# Table of mean nearest-neighbour distance and minimum direct gap for crystals that contain barium

What follows are calculated mean nearest-neighbour distance and minimum direct gap for 9 crystals that contain barium. I did the calculations in the unnamed plane-wave code at the r2SCAN level.

| crystal | structure | mean nearest-neighbour distance (Å) | minimum direct gap (eV) |
|---|---|---|---|
| Ba2CdAs2 | Cmc2_1 | 2.9658 | 0.78 |
| Ba3ZrTi2O9 | Cmm2 | 2.1121 | 2.84 |
| BaSrPb2O6 | Imm2 | 2.2501 | 0.49 |
| BaS | NiAs type | 3.2202 | 2.81 |
| Ba2TiPbO6 | P4mm | 2.1448 | 1.95 |
| BaCaSn2O6 | I-42m | 2.1704 | 2.39 |
| BaZrHfPbO6 | Pmmm | 2.2527 | 4.11 |
| BaCaHf2O6 | I-42m | 2.1902 | 4.71 |
| BaSrO4 | I422 | 1.9053 | 3.13 |

The mean nearest-neighbour distance ranges from 1.9053 Å for BaSrO4 up to 3.2202 Å for BaS. I can't find any clear relation between mean nearest-neighbour distance and minimum direct gap in this table.